**Calculated band gap, formation energy and density: crystals of space group P4_2/mnm**

Calculated band gap, formation energy and density are given here for 7 crystals of space group P4_2/mnm. The method is PBEsol, and the program is VASP 6.6.1.

| crystal | band gap (eV) | formation energy (eV/atom) | density (g/cm³) |
|---|---|---|---|
| Ga3Re | 0.0 | -0.08 | 9.0 |
| WO2 | 0.0 | -1.97 | 10.9 |
| LuPt4P2 | 0.0 | -0.79 | 15.3 |
| NbO2 | 0.0 | -2.65 | 5.9 |
| MgBi2O6 | 0.0 | -1.35 | 7.7 |
| MgAs2O6 | 0.7 | -1.63 | 5.2 |
| MgSb2O6 | 1.2 | -1.88 | 5.9 |

At 15.3 g/cm³, LuPt4P2 has the highest density in the table. At the other end stands MgAs2O6, with 5.2 g/cm³. A larger band gap mostly goes with a lower density. This is a tendency, not a strict rule.

One exception is MgSb2O6. Its band gap of 1.2 eV exceeds the 0.7 eV of MgAs2O6. Its density, 5.9 g/cm³, is nevertheless higher than the 5.2 g/cm³ of MgAs2O6. The 3 crystals that contain magnesium have a mean density of 6.3 g/cm³. For the others the mean is 10.3 g/cm³.